**Fermi velocity and net spin moment per atom computed for a set of crystals of space group P4mm**

We calculated the Fermi velocity and net spin moment per atom of 6 crystals of space group P4mm with vdW-DF-C09. The runs were done in SIESTA. The table below collects the results. The geometries come from an earlier relaxation with PBEsol.

```
crystal   mean Fermi velocity (×10⁵ m/s)  net moment per atom (μB)
MnFeCoPd                             2.1                     1.655
MnCoPdPt                             3.0                     1.591
MnCoNiPd                             2.5                     1.609
CoCu2Pt                              3.6                     0.456
CoNiCu2                              3.3                     0.501
AlCoCu2                              3.5                     0.041
```

We observe an inverse trend between the net spin moment per atom and the Fermi velocity. Exceptions may occur. CoCu2Pt and AlCoCu2 form an exception. CoCu2Pt leads in net spin moment per atom, with 0.456 μB against 0.041 μB. Its Fermi velocity is higher nonetheless, with 3.6 ×10⁵ m/s against 3.5 ×10⁵ m/s. We separate the 3 crystals that contain copper from the rest. Their mean Fermi velocity is 3.5 ×10⁵ m/s, against 2.5 ×10⁵ m/s for the others.